**Computed Debye temperature and c-axis lattice thermal conductivity at 300 K for crystals that contain antimony**

The table lists the Debye temperature and c-axis lattice thermal conductivity at 300 K of 8 crystals that contain antimony, calculated with PET-OMAD-S in UPET 0.3.1. Whether every crystal listed here can be synthesised was not established by the calculations. Some are known only as hypothetical structures.

```
crystal             elastic Debye temperature (K)  c-axis lattice thermal conductivity at 300 K (W/(m K))
Al4SbAs3 (I-42m)                            342.4                                                   34.09
Al2InSbAs2 (I-4m2)                          279.3                                                   13.67
AlGa2SbP2 (I-4m2)                           338.3                                                   11.77
AlGaSbAs (P3m1)                             276.2                                                   10.03
In5Sb4As (R3m)                              197.3                                                    7.82
AlIn4Sb5 (R3m)                              205.2                                                    6.98
AlIn3Sb4 (P3m1)                             203.8                                                    5.98
Cu3SbTe4 (I-42m)                            184.2                                                    2.62
```

The Debye temperature was highest for Al4SbAs3, with 342.4 K, and lowest for Cu3SbTe4, with 184.2 K. Where the Debye temperature was higher, the c-axis lattice thermal conductivity at 300 K was usually higher too. An exception appeared between AlGa2SbP2 and Al2InSbAs2. The Debye temperature was 338.3 K for AlGa2SbP2 and 279.3 K for Al2InSbAs2, but the c-axis lattice thermal conductivity at 300 K was 11.77 W/(m K) and 13.67 W/(m K), so the c-axis lattice thermal conductivity at 300 K of AlGa2SbP2 was lower. The mean Debye temperature was 221.4 K for the 4 crystals that contain indium and 285.3 K for all other entries. The Debye temperature hardly differed between Al4SbAs3 (342.4 K) and AlGa2SbP2 (338.3 K), while the c-axis lattice thermal conductivity at 300 K did: 34.09 W/(m K) against 11.77 W/(m K).